Computed density of states near the Fermi level, distance to the site's neighbours and change in volume per atom for titanium-doped crystals that contain molybdenum

Each row holds one of 8 titanium-doped crystals that contain molybdenum, together with its density of states near the Fermi level, distance to the site's neighbours and change in volume per atom. The values come from PBEsol calculations run in the unnamed plane-wave code.

| crystal | crystal structure | defect | DOS within 0.4 eV of the Fermi level (states/eV per atom) | mean distance to neighbours (Å) | change in volume (%) |
|---|---|---|---|---|---|
| VMoB4 | Pmmm | Ti-doped, cell of 24 atoms | 0.421 | 2.340 | 0.866 |
| MoP2 | Cmc2_1 | Ti-doped, cell of 36 atoms | 0.227 | 2.486 | 0.378 |
| Al2WMo5 | P-4m2 | Ti-doped, cell of 32 atoms | 0.423 | 2.863 | 0.090 |
| W4Mo | R-3m | Ti-doped, cell of 35 atoms | 0.494 | 2.733 | −0.063 |
| AgMo | P2_1/m | Ti-doped, cell of 32 atoms | 0.585 | 2.839 | −0.082 |
| W3Mo2 | I4/mmm | Ti-doped, cell of 25 atoms | 0.471 | 2.724 | −0.168 |
| NbWMo | P3m1 | Ti-doped, cell of 27 atoms | 0.539 | 2.750 | −0.524 |
| ZrMo2 | I4_1/amd | Ti-doped, −0.8% biaxial strain in the (001) plane, cell of 24 atoms | 0.634 | 3.126 | −0.693 |

At the top end of the change in volume per atom range stands Ti-doped VMoB4 with 0.866 %. The bottom end is Ti-doped ZrMo2 with −0.693 %. Crystals with a larger change in volume per atom mostly have a lower density of states near the Fermi level, though not every pair follows this. Against this tendency, Ti-doped VMoB4 has a larger change in volume per atom than Ti-doped MoP2 (0.866 % against 0.378 %) but a higher density of states near the Fermi level (0.421 states/eV per atom against 0.227 states/eV per atom).